Point defects in crystals that contain tin: defect formation energy, maximum gap near the Fermi level, maximum shift of a host atom and outward shift of the neighbours

This table holds calculated defect formation energy, maximum gap near the Fermi level, maximum shift of a host atom and outward shift of the neighbours for 13 point defects in crystals that contain tin. The method is rev-vdW-DF2, the program VASP.

| crystal | crystal structure | defect | defect formation energy (eV) | max. gap near the Fermi level (eV) | max. shift of a host atom (Å) | mean outward shift of neighbours (Å) |
|---|---|---|---|---|---|---|
| BaSnF4 | P4/nmm | F vacancy (next to 1 Sn), cell of 23 atoms | 5.3 | 2.99 | 0.457 | 0.5 |
| GeSnO2 | P4/nmm | Ge-on-Sn antisite, cell of 32 atoms | 0.4 | 0.99 | 0.063 | −0.1 |
| Sn2SeS3 | Cm | S-on-Se antisite (site 2 of 2), cell of 24 atoms | −0.3 | 0.96 | 0.028 | 0.0 |
| ZnSnSeS | R3m | Se-on-S antisite, cell of 28 atoms | 0.4 | 0.78 | 0.088 | 0.1 |
| SnPb4Te2S3 | R3m | Pb vacancy (site 2 of 4), cell of 29 atoms | 2.0 | 0.66 | 0.173 | 0.0 |
| Ge3SnSe4 | Pm | Ge vacancy (site 1 of 3), cell of 31 atoms | 1.5 | 0.57 | 0.254 | 0.0 |
| PtSnSe2S2 | Pm | Pt-on-Se antisite (next to 2 Pt and 1 Sn), cell of 24 atoms | 1.2 | 0.56 | 0.361 | −0.2 |
| Mg2CdSnO4 | Pm | O vacancy (next to 1 Cd, 1 Mg and 2 Sn), cell of 31 atoms | 3.3 | 0.50 | 0.477 | −0.1 |
| SnSb2Te4 | R-3m | Sb vacancy, cell of 27 atoms | 1.3 | 0.40 | 0.229 | 0.0 |
| PtSn2Se2S4 | P-3m1 | Pt-on-Sn antisite, cell of 36 atoms | −0.3 | 0.39 | 0.174 | −0.2 |
| SnBi4Te7 | P-3m1 | Bi-on-Te antisite (site 1 of 4), cell of 36 atoms | 1.3 | 0.30 | 0.042 | 0.0 |
| PtSnS4 | P3m1 | Pt vacancy, cell of 23 atoms | 3.7 | 0.29 | 0.840 | −0.1 |
| SnBiSbSe4 | R3m | Sb vacancy, cell of 27 atoms | 1.4 | 0.23 | 0.162 | 0.0 |

The Pb vacancy in SnPb4Te2S3 and the Pt-on-Sn antisite in PtSn2Se2S4 have nearly the same maximum shift of a host atom, 0.173 Å and 0.174 Å, but clearly different defect formation energies, 2.0 eV and −0.3 eV. A larger maximum shift of a host atom tends to go with a higher defect formation energy. Compare the Pt-on-Sn antisite in PtSn2Se2S4 with the Bi-on-Te antisite in SnBi4Te7: maximum shift of a host atom 0.174 Å against 0.042 Å, defect formation energy −0.3 eV against 1.3 eV. The maximum shift of a host atom of the Pt-on-Sn antisite in PtSn2Se2S4 is larger, and still its defect formation energy is lower. For the 6 crystals that contain selenium, the mean defect formation energy is 0.7 eV. For the rest it is 2.5 eV. The defects are neutral, and their energies refer to atoms exchanged with the pure elements.